The values in the following table, the lattice parameter c, mean nearest-neighbour distance and density of 11 crystals of space group P2/c that contain oxygen, were obtained from SevenNet-l3i5+D3(BJ) calculations in SevenNet 0.13.0. The column with the mean atomic mass comes from the formula of each crystal, not from the calculations.

| crystal | mean atomic mass (u) | c (Å) | mean nearest-neighbour distance (Å) | density (g/cm³) |
|---|---|---|---|---|
| ZnWO4 | 52.2 | 5.0246 | 1.911 | 7.65 |
| YTaO4 | 55.6 | 5.3252 | 1.987 | 7.45 |
| TaBi2SbO8 | 70.7 | 6.2701 | 1.962 | 7.44 |
| HfGeO4 | 52.5 | 5.6474 | 1.910 | 7.12 |
| Hf2N2O | 80.2 | 7.8709 | 2.082 | 10.74 |
| TaBi2PO8 | 63.2 | 6.1526 | 1.812 | 7.28 |
| HfTiO4 | 48.4 | 5.7371 | 1.956 | 6.30 |
| ScTaO4 | 48.3 | 5.1331 | 1.961 | 6.81 |
| HfSnO4 | 60.2 | 5.9695 | 2.056 | 7.14 |
| ZrHfO4 | 55.6 | 6.0260 | 2.063 | 6.45 |
| TaVBi2O8 | 64.8 | 6.2066 | 1.895 | 7.10 |

Among these crystals, ZnWO4 has the smallest lattice parameter c, 5.0246 Å, and Hf2N2O the largest, 7.8709 Å. The lattice parameter c and the mean atomic mass largely go together: a larger lattice parameter c usually comes with a higher mean atomic mass. Not every pair fits, however. Compared with YTaO4, HfTiO4 has the larger lattice parameter c, 5.7371 Å against 5.3252 Å, and still its mean atomic mass of 48.4 u is lower than the 55.6 u of YTaO4.